Crystals of space group Pmm2: mean nearest-neighbour distance and density

To get a feel for how such data can be read, we start from a table of 13 crystals of space group Pmm2. Their mean nearest-neighbour distance and density were calculated with PET-OMat-S in UPET. One column needs no calculation at all: the mean atomic mass comes straight from the formula of each crystal.

```
crystal,mean nearest-neighbour distance (Å),mean atomic mass (u),density (g/cm³)
MgZnSeS,2.4366,50.18,3.56
Al5Cu3,2.6126,40.69,4.73
Si3Ge3PbC,2.2030,65.17,5.17
ZrTiSiGe,2.6531,59.95,5.75
CdHgS2,2.5787,94.28,5.90
LaYNi2C4,1.8576,49.16,6.23
Al2Cd3Pd3,2.7922,88.81,8.54
Hf3Ti2Ta3Si8,2.6235,87.42,8.87
YHf2V,3.0137,124.21,9.20
CoNiPd2,2.5359,82.62,10.36
CrWN2,2.1098,65.96,11.75
Au3Pd3Sn2,2.8654,143.45,13.34
IrRu3,2.6669,123.86,14.76
```

If we sort the table by mean nearest-neighbour distance, YHf2V comes out on top with 3.0137 Å, and LaYNi2C4 sits at the bottom with 1.8576 Å. There is a clear trend between the mean nearest-neighbour distance and the mean atomic mass. On the whole, the crystals with a larger mean nearest-neighbour distance also show a higher mean atomic mass. Not every pair follows the trend, however. Al5Cu3 has a larger mean nearest-neighbour distance than CrWN2, with 2.6126 Å compared with 2.1098 Å, but its mean atomic mass of 40.69 u is lower than the 65.96 u of CrWN2.